For each of 9 crystals that contain arsenic, the following table gives the Grüneisen parameter, formation energy, shear modulus and bulk modulus as calculated with PET-OMAD-S in UPET 0.3.1.

```
crystal             Grüneisen parameter at 300 K  formation energy (eV/atom)  shear modulus (GPa)  bulk modulus (GPa)
CdAs2 (I4_122)                             0.512                     -0.0413                   19                41.3
GaIn3As3P (R3m)                            0.703                     -0.1942                   27                58.4
AlIn2As3 (I-4m2)                           0.730                     -0.2635                   27                57.6
In3AsP2 (Imm2)                             0.563                     -0.1998                   29                61.0
AlGa2InAs4 (P-42m)                         0.551                     -0.2967                   32                60.6
BaRu2As2 (I4/mmm)                          1.248                     -0.6569                   39                77.1
Al3As2N (Cmc2_1)                           0.663                     -0.6642                   48                98.0
NbAsP (Cm)                                 1.181                     -0.6685                   81               134.5
TaAs (I4_1md)                              1.573                     -0.5991                   90               178.8
```

Moving to entries with a higher bulk modulus, one usually finds that the Grüneisen parameter is larger as well. Compared with AlIn2As3, In3AsP2 has a higher bulk modulus (61.0 GPa vs. 57.6 GPa) and still a smaller Grüneisen parameter (0.563 vs. 0.730), contrary to the trend. The 4 crystals that contain indium have a mean Grüneisen parameter of 0.637, compared with 1.035 for the rest. Among these crystals, TaAs has the largest Grüneisen parameter, 1.573, and CdAs2 the smallest Grüneisen parameter, 0.512.